The values in the following table, the mean nearest-neighbour distance and formation energy of 11 crystals of space group R-3m that contain chlorine, were obtained from r2SCAN calculations in VASP.

```
crystal,mean nearest-neighbour distance (Å),formation energy (eV/atom)
Ga4Cl7,2.4120,-1.06
CuBiCl4,2.4221,-0.73
LiCuCl2,2.5442,-1.23
LiAuCl2,2.6281,-0.93
LiAgCl2,2.6290,-1.33
K2LiLuCl6,2.6970,-2.34
RbKInCuCl6,2.7045,-1.58
Cs2SnBr3Cl3,2.7945,-1.67
RbICl2,2.8105,-1.30
CsICl2,2.8333,-1.37
Cs2ClF,3.1620,-2.53
```

Crystals with a higher formation energy tend to have a smaller mean nearest-neighbour distance. One exception is RbICl2, which has a higher formation energy than K2LiLuCl6 (−1.30 eV/atom against −2.34 eV/atom) but a larger mean nearest-neighbour distance (2.8105 Å against 2.6970 Å). Of the crystals in the table, Cs2ClF has the largest mean nearest-neighbour distance, at 3.1620 Å, while Ga4Cl7 has the smallest, at 2.4120 Å. In LiCuCl2 2.5442 Å, LiAgCl2 2.6290 Å, LiAuCl2 2.6281 Å, the steps down the group do not move the mean nearest-neighbour distance consistently one way.